**Point defects in crystals that contain phosphorus: calculated density of states near the Fermi level, distance to the site's neighbours and change in volume per atom**

The following table gives the density of states near the Fermi level, distance to the site's neighbours and change in volume per atom for 10 point defects in crystals that contain phosphorus. These values come from PBE calculations carried out in the unnamed code.

```json
[
  {"crystal": "TaNbAsP", "crystal structure": "Imm2", "defect": "Si-doped, cell of 36 atoms", "DOS within 0.4 eV of the Fermi level (states/eV per atom)": 0.26, "mean distance to neighbours (Å)": 2.600, "change in volume (%)": -0.238},
  {"crystal": "Zn2CdSb2P4", "crystal structure": "P-42m", "defect": "Cu-doped, cell of 36 atoms", "DOS within 0.4 eV of the Fermi level (states/eV per atom)": 0.24, "mean distance to neighbours (Å)": 2.552, "change in volume (%)": -1.839},
  {"crystal": "Zr2As3P", "crystal structure": "Pm", "defect": "6.25% Hf", "DOS within 0.4 eV of the Fermi level (states/eV per atom)": 0.19, "mean distance to neighbours (Å)": 2.829, "change in volume (%)": -0.088},
  {"crystal": "TaNbP2", "crystal structure": "Imm2", "defect": "12.5% As", "DOS within 0.4 eV of the Fermi level (states/eV per atom)": 0.24, "mean distance to neighbours (Å)": 2.595, "change in volume (%)": 1.293},
  {"crystal": "CoWP", "crystal structure": "Pnma", "defect": "25% V", "DOS within 0.4 eV of the Fermi level (states/eV per atom)": 0.73, "mean distance to neighbours (Å)": 2.746, "change in volume (%)": -1.563},
  {"crystal": "In2SbP", "crystal structure": "R3m", "defect": "7.14% Cd", "DOS within 0.4 eV of the Fermi level (states/eV per atom)": 0.14, "mean distance to neighbours (Å)": 2.723, "change in volume (%)": -0.647},
  {"crystal": "Ga4In2Sb5P", "crystal structure": "Pm", "defect": "Hg-doped, cell of 24 atoms", "DOS within 0.4 eV of the Fermi level (states/eV per atom)": 0.16, "mean distance to neighbours (Å)": 2.776, "change in volume (%)": -0.616},
  {"crystal": "Sr2Cu6P5", "crystal structure": "I4/mmm", "defect": "As-doped, cell of 26 atoms", "DOS within 0.4 eV of the Fermi level (states/eV per atom)": 0.23, "mean distance to neighbours (Å)": 2.526, "change in volume (%)": 1.425},
  {"crystal": "Ga6SbAs3PN", "crystal structure": "Cm", "defect": "Si-doped, cell of 48 atoms", "DOS within 0.4 eV of the Fermi level (states/eV per atom)": 0.10, "mean distance to neighbours (Å)": 2.378, "change in volume (%)": -0.333},
  {"crystal": "GaInSbP", "crystal structure": "R3m", "defect": "Cd-doped, cell of 28 atoms", "DOS within 0.4 eV of the Fermi level (states/eV per atom)": 0.15, "mean distance to neighbours (Å)": 2.719, "change in volume (%)": 0.121}
]
```

- The largest distance to the site's neighbours in the set belongs to Zr2As3P with 6.25% Hf, at 2.829 Å, while Si-doped Ga6SbAs3PN has the smallest distance to the site's neighbours, at 2.378 Å.
- Across these crystals, the distance to the site's neighbours does not follow the change in volume per atom in any clear way.
- Averaged over the 3 crystals that contain indium, the distance to the site's neighbours is 2.739 Å, against 2.604 Å for the other crystals.